In the unnamed code, we ran PBEsol calculations on 12 crystals of space group P-62m. The table holds the resulting elastic constant C44, longitudinal speed of sound, Young's modulus and density of states near the Fermi level.

```
crystal      C44 (GPa)  longitudinal speed of sound (km/s)  Young's modulus (GPa)  DOS within 0.2 eV of the Fermi level (states/eV per atom)
ScIrAs            69.3                                5.17                  209.9                                                       0.57
YAgGe             70.6                                4.81                  144.5                                                       0.15
YAgSn             59.5                                4.34                  115.5                                                       0.16
YAgSi             77.4                                5.33                  153.4                                                       0.16
Ta2RuN3           97.5                                6.04                  272.5                                                       0.41
Ta2MoN3          163.6                                6.46                  375.2                                                       0.60
ThAlRh            57.8                                4.34                  122.7                                                       0.63
Sc3Al3Ga2Ru       87.1                                6.35                  167.7                                                       0.54
Cu2Si             15.4                                5.30                   99.1                                                       0.21
HfTiSi           116.9                                5.76                  234.8                                                       0.52
Ti3Nb3SiGe2      108.0                                6.53                  229.3                                                       0.77
HfIrSi           113.4                                5.23                  304.6                                                       0.46
```

- Look at the series YAgSi 5.33 km/s, YAgGe 4.81 km/s, YAgSn 4.34 km/s. One element goes down its group from left to right, and the longitudinal speed of sound decreases every time.
- Crystals with a higher longitudinal speed of sound tend to have a higher elastic constant C44 as well.
- One exception is Sc3Al3Ga2Ru, whose longitudinal speed of sound of 6.35 km/s is higher than the 5.23 km/s of HfIrSi, whilst its elastic constant C44, 87.1 GPa, is lower than 113.4 GPa.
- The tendency is broken once more by Cu2Si and YAgGe. Although the longitudinal speed of sound of Cu2Si is higher (5.30 km/s against 4.81 km/s), the elastic constant C44 of Cu2Si is lower, with 15.4 GPa against 70.6 GPa.
- Cu2Si (longitudinal speed of sound 5.30 km/s, elastic constant C44 15.4 GPa) and HfIrSi (longitudinal speed of sound 5.23 km/s, elastic constant C44 113.4 GPa) show that two crystals with nearly equal longitudinal speed of sound can differ clearly in elastic constant C44.